Here, 10 point defects in crystals that contain hafnium are listed with their density of states near the Fermi level, distance to the site's neighbours and substitution energy. Each value was computed with r2SCAN in the unnamed plane-wave code.

| crystal | crystal structure | defect | DOS within 0.4 eV of the Fermi level (states/eV per atom) | mean distance to neighbours (Å) | substitution energy (eV) |
|---|---|---|---|---|---|
| HfC | rock salt | Na-doped, cell of 32 atoms | 0.244 | 2.4336 | 7.2 |
| HfWN2 | P-6m2 | Sn-doped, cell of 36 atoms | 0.156 | 2.2637 | 4.2 |
| HfTiN2 | P-6m2 | W-doped, cell of 36 atoms | 0.299 | 2.1480 | 3.2 |
| Hf2InN | P6_3/mmc | W-doped, cell of 32 atoms | 0.348 | 2.2468 | 2.8 |
| HfTa2C3 | Immm | P-doped, cell of 30 atoms | 0.268 | 2.4239 | 1.9 |
| ZrHfSbAs | P6_3mc | Nb-doped, cell of 32 atoms | 0.296 | 2.7858 | 1.6 |
| ZrHf2C2 | R-3m | Nb-doped, cell of 35 atoms | 0.455 | 2.3315 | 0.4 |
| HfTaNb2S8 | – | N-doped, sheet, cell of 36 atoms | 0.300 | 2.0132 | 0.4 |
| HfTi7Si8 | Pm | Nb-doped, cell of 32 atoms | 0.363 | 2.6478 | 0.2 |
| Hf3ZnN | Cmcm | O-doped, cell of 30 atoms | 0.537 | 2.2724 | −1.3 |

The highest density of states near the Fermi level in the table belongs to O-doped Hf3ZnN (0.537 states/eV per atom). The lowest density of states near the Fermi level belongs to Sn-doped HfWN2 (0.156 states/eV per atom). The density of states near the Fermi level and the substitution energy seem to move in opposite directions. There may be exceptions to this. One exception can be seen when W-doped HfTiN2 is compared with P-doped HfTa2C3. W-doped HfTiN2 has the higher density of states near the Fermi level, 0.299 states/eV per atom against 0.268 states/eV per atom. But its substitution energy is higher, 3.2 eV against 1.9 eV. W-doped Hf2InN and Nb-doped ZrHfSbAs are another exception. W-doped Hf2InN has the higher density of states near the Fermi level, with 0.348 states/eV per atom against 0.296 states/eV per atom. Still, its substitution energy of 2.8 eV is higher than the 1.6 eV of Nb-doped ZrHfSbAs.